## Results for crystals of four elements: mean nearest-neighbour distance and effective electron mass

The values in the table come from PBE calculations in VASP and give the mean nearest-neighbour distance and effective electron mass of 7 crystals of four elements.

```
crystal,mean nearest-neighbour distance (Å),electron mass (mₑ)
Na2ZrWCl6 (P-3m1),2.617,0.1
Al3InSbAs3 (R3m),2.550,0.1
Li2ZnSnSe4 (I-4),2.518,0.3
Ba3Zr2HfO9 (P4/mmm),2.283,0.5
ScPb2BiO6 (Fm-3m),2.261,0.5
NaYZnN2 (I4mm),2.021,0.7
Zr2SiGeO8 (I-4),1.801,1.6
```

The 3 crystals that contain oxygen have a mean effective electron mass of 0.9 mₑ, the others a mean of 0.3 mₑ. Where the mean nearest-neighbour distance is larger, the effective electron mass is mostly smaller.

The calculations do not establish that all of these crystals can be made. Several of them exist only in theory.